### Calculated maximum shift of a host atom and maximum gap near the Fermi level for point defects in crystals that contain antimony

This entry collects maximum shift of a host atom and maximum gap near the Fermi level of 9 point defects in crystals that contain antimony. We calculated everything with PBEsol, using VASP.

```
crystal      crystal structure                                                                                            defect  max. shift of a host atom (Å)  max. gap near the Fermi level (eV)
Ta2NbSbO10                  Cm                                                         O vacancy (site 1 of 8), cell of 27 atoms                           0.44                                2.28
CdSb2O6                  P-31m                                                                  H interstitial, cell of 28 atoms                           0.21                                1.40
Al3Sb2As                  Imm2                                                               As-on-Sb antisite, cell of 30 atoms                           0.16                                1.02
Al6SbAs2P3                  C2                                                                P-on-As antisite, cell of 36 atoms                           0.07                                0.89
Sb4Te3Se2S                   –                                  Sb vacancy (next to 2 S, 3 Se and 1 Te), sheet, cell of 19 atoms                           0.38                                0.82
Al2InSb3                  P3m1                                                                 In interstitial, cell of 37 atoms                           0.32                                0.40
InAlSb2                  P-4m2                                                               Al-on-Sb antisite, cell of 32 atoms                           0.26                                0.35
B3Sb2P                    P3m1  P-on-B antisite (next to 3 P and 1 Sb), +1% biaxial strain in the (0001) plane, cell of 54 atoms                           0.35                                0.32
Al6GaSb2As5                R3m                                                 As-on-Sb antisite (site 2 of 2), cell of 42 atoms                           0.15                                0.20
```

Sorting by maximum shift of a host atom leaves the maximum gap near the Fermi level column without any clear trend. The maximum gap near the Fermi level runs from 0.20 eV for the As-on-Sb antisite in Al6GaSb2As5 up to 2.28 eV for the O vacancy in Ta2NbSbO10.